Calculated density and band gap for crystals that contain bromine

Listed here are 21 crystals that contain bromine together with their density and band gap, which were obtained from LDA calculations in SIESTA 5.4.2. The mean atomic mass is not a calculated result but follows directly from the chemical formula.

```
crystal	density (g/cm³)	mean atomic mass (u)	band gap (eV)
BiBrO (P4/nmm)	8.52	101.63	1.948
TaNbBr2N2 (P3m1)	7.71	76.95	0.000
SnPbPBr (P2/m)	6.78	109.20	0.000
Li3Ag3BrF5 (P3m1)	6.18	43.28	0.000
Sb2PBrO (P4/nmm)	5.76	74.08	0.000
AgBr (wurtzite)	5.58	93.89	1.025
GaCuBr4 (C2/m)	5.34	75.48	0.312
BaSr3Br2N2 (Pm)	5.06	73.50	1.579
VInP2Br2 (P-6m2)	4.91	64.59	0.000
AlCuBr4 (C2/m)	4.88	68.36	1.244
TiBrO (Pmmn)	4.76	47.92	0.000
MgZnBr4 (C2/m)	4.61	68.22	3.477
Rb2TeBr6 (Fm-3m)	4.57	86.44	1.438
Ti2BrN2Cl (R3m)	4.49	39.85	0.565
Rb2TeBr5Cl (I4mm)	4.41	81.50	1.495
Li2CuBr2Cl (P3m1)	4.31	45.45	2.572
Mg2SnPBr3 (P4/mmm)	4.22	62.57	0.000
LiBr (rock salt)	3.83	43.42	5.240
Ca4SiBr4 (P-43m)	2.84	56.45	0.525
NaLi5Br2Cl4 (C2/m)	2.81	29.94	5.363
Na2Li2AsBr (R3m)	2.49	35.78	0.000
```

In most cases, a higher mean atomic mass goes together with a higher density. Compared with Li3Ag3BrF5, Rb2TeBr5Cl has a higher mean atomic mass (81.50 u vs. 43.28 u) and still a lower density (4.41 g/cm³ vs. 6.18 g/cm³), contrary to the trend.

The volume per atom explains why Rb2TeBr5Cl is less dense than Li3Ag3BrF5 even though its atoms are heavier. At 30.7 Å³ against 11.6 Å³, the larger room per atom in Rb2TeBr5Cl lowers its density below that of Li3Ag3BrF5. Among these crystals, BiBrO has the highest density, 8.52 g/cm³, and Na2Li2AsBr the lowest density, 2.49 g/cm³.